Each of the 8 point defects in crystals that contain potassium in the table was calculated with r2SCAN in the unnamed code, and the columns give the gap between filled and empty levels, maximum atomic spin moment and change in volume per atom that came out.

| crystal | crystal structure | defect | gap between filled and empty levels (eV) | max. spin moment of an atom (μB) | change in volume (%) |
|---|---|---|---|---|---|
| KMgF3 | cubic perovskite | Cu-doped, cell of 40 atoms | 0.000 | 0.797 | 0.456 |
| KTaO3 | cubic perovskite | 16.7% N | 0.000 | 0.654 | 2.263 |
| K2TaSbO6 | P4/mmm | 8.33% N | 0.000 | 0.642 | 1.486 |
| KNaSe | half-Heusler | Sb-doped, cell of 24 atoms | 0.000 | 0.456 | 3.373 |
| K2CO3 | C2/c | 8.33% B | 0.360 | 0.218 | 0.398 |
| K2Al2Sb2O7 | P-3m1 | Sn-doped, cell of 26 atoms | 1.072 | 0.105 | 1.095 |
| K6Si2O7 | P2_1/c | N-doped, cell of 30 atoms | 1.406 | 0.522 | 1.040 |
| KBe2BO3F2 | R32 | P-doped, cell of 36 atoms | 1.508 | 0.214 | 9.227 |

If you compare two crystals from the table, the one with the larger maximum atomic spin moment usually has the smaller gap between filled and empty levels. An example that breaks the trend is N-doped K6Si2O7, which has a larger maximum atomic spin moment than K2CO3 with 8.33% B (0.522 μB and 0.218 μB) but a gap between filled and empty levels that is larger (1.406 eV and 0.360 eV).